This brief covers 9 point defects in crystals that contain oxygen. For each, it gives outward shift of the neighbours, maximum shift of a host atom and defect formation energy. The values come from PET-OMat-S calculations run in UPET.

```
crystal    crystal structure                                      defect  mean outward shift of neighbours (Å)  max. shift of a host atom (Å)  defect formation energy (eV)
BaSrTi2O6               P4mm  Ti vacancy (5-fold site), cell of 29 atoms                                  0.16                          0.266                         14.05
HfO2                P4_2/nmc                 O vacancy, cell of 23 atoms                                 -0.07                          0.082                          0.94
Zr3HfO8                I-42m  Zr vacancy (site 1 of 2), cell of 23 atoms                                  0.17                          0.216                         16.02
MgO                rock salt                 O vacancy, cell of 31 atoms                                  0.01                          0.009                          1.47
NaTiO2                  R-3m         Ti-on-Na antisite, cell of 28 atoms                                 -0.06                          0.151                          0.82
LiNbO3                   R-3         Nb-on-Li antisite, cell of 40 atoms                                 -0.08                          0.225                          2.40
ScAl2GaO6                 R3         Al-on-Ga antisite, cell of 40 atoms                                 -0.06                          0.076                         -2.98
LaCuSO                P4/nmm                La vacancy, cell of 31 atoms                                  0.22                          0.223                          8.83
Zr6P2O                  C2/m                 P vacancy, cell of 26 atoms                                 -0.01                          0.123                          4.25
```

Sorting by defect formation energy roughly sorts by outward shift of the neighbours too. The crystals with a higher defect formation energy mostly show a larger outward shift of the neighbours. Not every pair fits. For the Nb-on-Li antisite in LiNbO3, the defect formation energy is 2.40 eV, higher than the 0.82 eV of the Ti-on-Na antisite in NaTiO2. Its outward shift of the neighbours of -0.08 Å is smaller than the -0.06 Å of the Ti-on-Na antisite in NaTiO2. The Zr vacancy in Zr3HfO8 has the highest defect formation energy in the table: 16.02 eV. The Al-on-Ga antisite in ScAl2GaO6 has the lowest: -2.98 eV. Defects are treated as neutral. The reference for exchanged atoms is the pure elements.